Lattice parameter a, band gap and formation energy, computed for crystals of space group P3m1 that contain sulfur

We calculated lattice parameter a, band gap and formation energy for 6 crystals of space group P3m1 that contain sulfur with WC, using GPAW, and put the results in the table below. With WC, calculated band gaps usually come out below the measured ones.

| crystal | a (Å) | band gap (eV) | formation energy (eV/atom) |
|---|---|---|---|
| Hg6SeS5 | 4.202 | 0.00 | -0.2025 |
| Cd6SeS5 | 4.146 | 0.65 | -0.6186 |
| Mg3CdS4 | 4.043 | 2.18 | -1.2398 |
| Zn3CdS4 | 3.855 | 1.48 | -0.7587 |
| Zn6SeS5 | 3.817 | 1.55 | -0.7967 |
| AlAgS2 | 3.500 | 1.76 | -0.7416 |

The largest lattice parameter a in the table belongs to Hg6SeS5, at 4.202 Å, and the smallest to AlAgS2, at 3.500 Å. Lattice parameter a and band gap mostly pull in opposite directions in this table. One exception is Mg3CdS4 against Zn6SeS5: Mg3CdS4 has the larger lattice parameter a (4.043 Å versus 3.817 Å), but its band gap is larger, 2.18 eV versus 1.55 eV. In the series Zn6SeS5 3.817 Å, Cd6SeS5 4.146 Å, Hg6SeS5 4.202 Å, one element moves down its group, and lattice parameter a increases every time. The 3 crystals that contain selenium have a mean lattice parameter a of 4.055 Å, the rest 3.799 Å.